# Results for films that contain germanium: minimum direct gap, electron affinity and surface energy relative to the bulk and H2

The following 8 films that contain germanium were calculated with PBEsol in Quantum ESPRESSO. The table gives their minimum direct gap, electron affinity and surface energy relative to the bulk and H2.

```
crystal          crystal structure              film  minimum direct gap (eV)  electron affinity (eV)  surface energy against bulk and H2 (J/m²)
SiGe7(110)                    C2/m  13.0 Å, H-capped                      0.5                   3.915                                      0.261
Si3Ge2C(100)                 I-4m2   7.3 Å, H-capped                      0.4                   3.705                                     -0.245
GeSn(110)              zinc blende   6.5 Å, H-capped                      1.2                   3.682                                      0.398
SiGe3Sn2(11-20)               P3m1   8.4 Å, H-capped                      1.1                   3.632                                      0.285
SiGeSn2(11-20)                 R3m   8.6 Å, H-capped                      1.1                   3.626                                      0.348
SiGe(110)              zinc blende   7.9 Å, H-capped                      1.1                   3.397                                      0.221
Si3Ge2Sn(11-20)               P3m1   4.0 Å, H-capped                      2.0                   3.021                                      0.213
Si3Ge(11-20)                  P3m1   3.9 Å, H-capped                      3.1                   2.703                                      0.188
```

Crystals with a larger electron affinity tend to have a smaller minimum direct gap, though not without exception. GeSn(110) is an exception to this: its electron affinity is larger than that of SiGeSn2(11-20) (3.682 eV against 3.626 eV), yet its minimum direct gap is larger (1.2 eV against 1.1 eV). At 3.1 eV, the minimum direct gap of Si3Ge(11-20) is the largest in the set. The minimum direct gap of Si3Ge2C(100), 0.4 eV, is the smallest.